## Distance to the site's neighbours, change in volume per atom and density of states near the Fermi level calculated for point defects in crystals that contain hafnium

What follows is a table of 9 point defects in crystals that contain hafnium. The distance to the site's neighbours, change in volume per atom and density of states near the Fermi level given for each were calculated in VASP with PBE.

```
crystal     crystal structure                                           defect  mean distance to neighbours (Å)  change in volume (%)  DOS within 0.4 eV of the Fermi level (states/eV per atom)
Hf3Al4C6                 R-3m                                           25% Sn                            2.207                   4.7                                                      0.083
BaSrHfTaO6              F-43m                       Sb-doped, cell of 40 atoms                            2.243                   2.0                                                      0.118
Zr2HfN3                I4/mmm                        W-doped, cell of 30 atoms                            2.295                  -0.9                                                      0.330
Hf5Al2C3                 R-3m                                          16.7% B                            2.348                   1.3                                                      0.363
ZrHf2Ti2N5               Imm2                                            10% C                            2.183                   0.7                                                      0.367
HfNbAlC                 P-3m1                        P-doped, cell of 32 atoms                            2.350                   2.5                                                      0.382
HfTiSi2                P2_1/m  12.5% Zr, +3% biaxial strain in the (100) plane                            2.760                   0.2                                                      0.409
HfAl                   P4/mmm                                           25% Nb                            2.957                  -2.9                                                      0.647
HfNi2             cubic Laves                       Co-doped, cell of 24 atoms                            2.447                  -0.2                                                      0.778
```

Of all the crystals in the table, HfAl with 25% Nb has the largest distance to the site's neighbours, 2.957 Å, and ZrHf2Ti2N5 with 10% C the smallest, 2.183 Å. A larger distance to the site's neighbours mostly goes together with a higher density of states near the Fermi level in this table, although some crystals depart from this. Compare Sb-doped BaSrHfTaO6 with ZrHf2Ti2N5 with 10% C. The distance to the site's neighbours is 2.243 Å for Sb-doped BaSrHfTaO6 and 2.183 Å for ZrHf2Ti2N5 with 10% C, so that of Sb-doped BaSrHfTaO6 is larger. Even so, the density of states near the Fermi level of Sb-doped BaSrHfTaO6, 0.118 states/eV per atom, is lower than that of ZrHf2Ti2N5 with 10% C, 0.367 states/eV per atom. Compare Hf3Al4C6 with 25% Sn and ZrHf2Ti2N5 with 10% C, whose distance to the site's neighbours values, 2.207 Å and 2.183 Å, nearly coincide. The density of states near the Fermi level is 0.083 states/eV per atom for Hf3Al4C6 with 25% Sn and 0.367 states/eV per atom for ZrHf2Ti2N5 with 10% C, a clear difference.